Below are Young's modulus and formation energy of 10 crystals that contain molybdenum. None of the values is measured. They were computed in UPET 0.3.1 with PET-OMAD-S.

```
crystal            Young's modulus (GPa)  formation energy (eV/atom)
TiRu2Mo (P4/mmm)                     275                     -0.2698
TiMo3N4 (P-6m2)                      504                     -0.9054
PtIrMo6 (Pm-3)                       259                     -0.1037
Ti2Ru3Mo (P4/mmm)                    266                     -0.4188
ZrMoSi2 (Pmmm)                       182                     -0.3573
Nb2Mo (Fmmm)                         122                     -0.0411
WMo3 (Fm-3m)                         265                     -0.0029
Ti2RuMoN2 (Imm2)                     293                     -0.8709
AgPtMo6 (Pm-3)                       243                      0.1199
MoSiC2 (R3m)                         225                      0.2534
```

The highest formation energy belongs to MoSiC2, at 0.2534 eV/atom. The lowest belongs to TiMo3N4, at -0.9054 eV/atom. The Young's modulus and the formation energy tend to move in opposite directions. Crystals with a higher Young's modulus mostly have a lower formation energy. WMo3 goes against this trend. Its Young's modulus is higher than that of ZrMoSi2, 265 GPa against 182 GPa. Yet its formation energy is higher, -0.0029 eV/atom against -0.3573 eV/atom. One more case is AgPtMo6 against Nb2Mo. For Young's modulus, AgPtMo6 has 243 GPa and Nb2Mo has 122 GPa. For formation energy, AgPtMo6 has 0.1199 eV/atom and Nb2Mo has -0.0411 eV/atom. AgPtMo6 thus combines the higher Young's modulus with the higher formation energy. Mean formation energy: -0.6162 eV/atom for the 4 crystals that contain titanium, -0.0219 eV/atom for all others.